### Calculated ionisation energy, electron affinity and band gap of films that contain bromine

The ionisation energy, electron affinity and band gap of 8 films that contain bromine were calculated with SCAN in VASP and are listed below. All structures were first relaxed with PBEsol.

\begin{tabular}{lrrrrr}
\hline
crystal & crystal structure & film & ionisation energy (eV) & electron affinity (eV) & band gap (eV) \\
\hline
CsVBr3(11-20) & P6\_3/mmc & 7.5 Å & 3.9 & 2.13 & 1.738 \\
LiBr(001) & rock salt & 8.1 Å & 6.9 & 1.14 & 5.756 \\
CsBr(110) & CsCl type & 15.0 Å & 5.5 & 0.73 & 4.731 \\
LiAlBr4(100) & Cmmm & 16.8 Å & 6.4 & 5.19 & 1.187 \\
Ca2SbBr(11-20) & P-6m2 & 10.6 Å & 4.6 & 3.11 & 1.499 \\
RbBr(001) & rock salt & 6.8 Å & 6.1 & 1.09 & 5.041 \\
BaBiBrO2(100) & I4mm & 8.1 Å & 5.0 & 2.77 & 2.268 \\
Ca2BrN(11-20) & R-3m & 7.3 Å & 3.1 & 1.54 & 1.548 \\
\hline
\end{tabular}

The band gap is largest for LiBr(001) (5.756 eV) and smallest for LiAlBr4(100) (1.187 eV). The band gap tends to be smaller where the electron affinity is larger. Counterexample: LiBr(001) and CsBr(110). Electron affinity: 1.14 eV and 0.73 eV. Band gap: 5.756 eV and 4.731 eV. So LiBr(001) has the larger electron affinity and yet the larger band gap.